# Crystals that contain nitrogen: Poisson's ratio and mean nearest-neighbour distance

For 13 crystals that contain nitrogen, the Poisson's ratio and mean nearest-neighbour distance were calculated with PET-MAD-S 1.6 in UPET and are given in the table. Mean atomic mass comes from the formula alone, not from the calculations.

```
crystal     structure  mean atomic mass (u)  Poisson's ratio  mean nearest-neighbour distance (Å)
WMo2N3          P-3m1                  69.6           0.2595                               2.1681
ScIn5N6          P3m1                  58.6           0.3296                               2.1450
YAl3Ga2N6          Cm                  32.8           0.2968                               1.9172
TiNbCN             Cm                  41.7           0.2458                               2.1492
Zr4C3N          Pm-3m                  51.9           0.1969                               2.3432
SrLiN        P4_2/mmc                  36.2           0.2642                               2.1828
Y2ScInN4        I-4m2                  49.2           0.2346                               2.3139
Ga6SbAs3N2       P3m1                  66.1           0.3090                               2.2205
Hf2Ti2CN3        R-3m                  63.3           0.2299                               2.1893
Sc3GaIn2N6       P2/m                  43.2           0.2699                               2.2310
Sc4GaN5          R-3m                  32.0           0.2340                               2.2071
Y3Al2InN6        P3m1                  43.3           0.3462                               2.0689
Hf3CN2           C2/m                  95.9           0.2134                               2.2621
```

Where the mean nearest-neighbour distance is larger, the Poisson's ratio is mostly lower. The tendency fails for Ga6SbAs3N2 and TiNbCN. Although Ga6SbAs3N2 has the larger mean nearest-neighbour distance (2.2205 Å against 2.1492 Å), its Poisson's ratio is higher (0.3090 against 0.2458). Sc3GaIn2N6 has a larger mean nearest-neighbour distance than Hf2Ti2CN3 (2.2310 Å against 2.1893 Å), yet a higher Poisson's ratio (0.2699 against 0.2299). This pair is a further exception. ScIn5N6 and TiNbCN have nearly the same mean nearest-neighbour distance (2.1450 Å and 2.1492 Å) but clearly different Poisson's ratio (0.3296 and 0.2458). Of all entries, Zr4C3N has the largest mean nearest-neighbour distance, at 2.3432 Å, and YAl3Ga2N6 the smallest, at 1.9172 Å.